# Calculated minimum direct gaps of crystals that contain chlorine

For 7 crystals that contain chlorine, the minimum direct gaps below were calculated with LDA in GPAW 26.7.0. All crystal structures had first been relaxed with PBE+D3(BJ). The mean atomic mass follows directly from the formula and is not a calculated value.

```json
[
  {"crystal": "CuBiCl4", "structure": "C2/m", "minimum direct gap (eV)": 0.630, "mean atomic mass (u)": 69.05},
  {"crystal": "PdPtCl4", "structure": "Pc", "minimum direct gap (eV)": 0.859, "mean atomic mass (u)": 73.88},
  {"crystal": "NbCl4", "structure": "C2/m", "minimum direct gap (eV)": 0.940, "mean atomic mass (u)": 46.94},
  {"crystal": "InAgCl4", "structure": "C2/m", "minimum direct gap (eV)": 1.630, "mean atomic mass (u)": 60.75},
  {"crystal": "TiCdCl6", "structure": "C2", "minimum direct gap (eV)": 1.813, "mean atomic mass (u)": 46.62},
  {"crystal": "BiCl3", "structure": "C2/m", "minimum direct gap (eV)": 2.973, "mean atomic mass (u)": 78.83},
  {"crystal": "ZrHfCl8", "structure": "P2", "minimum direct gap (eV)": 3.490, "mean atomic mass (u)": 55.33}
]
```

Of these, ZrHfCl8 has the largest minimum direct gap (3.490 eV) and CuBiCl4 the smallest minimum direct gap (0.630 eV). No clear link between minimum direct gap and mean atomic mass appears in these data.